Calculated maximum gap near the Fermi level and maximum atomic spin moment for point defects in crystals that contain oxygen

The table below lists 9 point defects in crystals that contain oxygen. For each crystal it gives the maximum gap near the Fermi level and maximum atomic spin moment. All values were calculated with TM in VASP 6.6.1. Keep in mind how the structures were prepared. They were relaxed earlier with HSE06.

```
crystal    crystal structure                      defect  max. gap near the Fermi level (eV)  max. spin moment of an atom (μB)
Y2Si2O7                 C2/m   B-doped, cell of 33 atoms                                 3.6                             0.577
NbAlO4                  C2/m  Sn-doped, cell of 36 atoms                                 3.5                             0.609
Y2O3                    C2/m  Nb-doped, cell of 30 atoms                                 3.2                             0.009
SiO2                P4_12_12   H-doped, cell of 48 atoms                                 2.9                             0.280
LiNbO3                   R3c  In-doped, cell of 40 atoms                                 2.9                             0.445
Si2N2O                Cmc2_1                    8.33% Sb                                 2.7                             0.335
PbTiO3                P2_1/m  Bi-doped, cell of 30 atoms                                 2.0                             0.342
ZrSiO4              I4_1/amd   C-doped, cell of 36 atoms                                 1.5                             0.736
BaLa2PdO5             P4/mbm   P-doped, cell of 36 atoms                                 1.4                             0.250
```

Which crystal has the largest maximum gap near the Fermi level? The answer is B-doped Y2Si2O7, with 3.6 eV. The smallest maximum gap near the Fermi level is found for P-doped BaLa2PdO5, with 1.4 eV. We looked for a connection between the maximum atomic spin moment and the maximum gap near the Fermi level. In this table, none is clearly visible.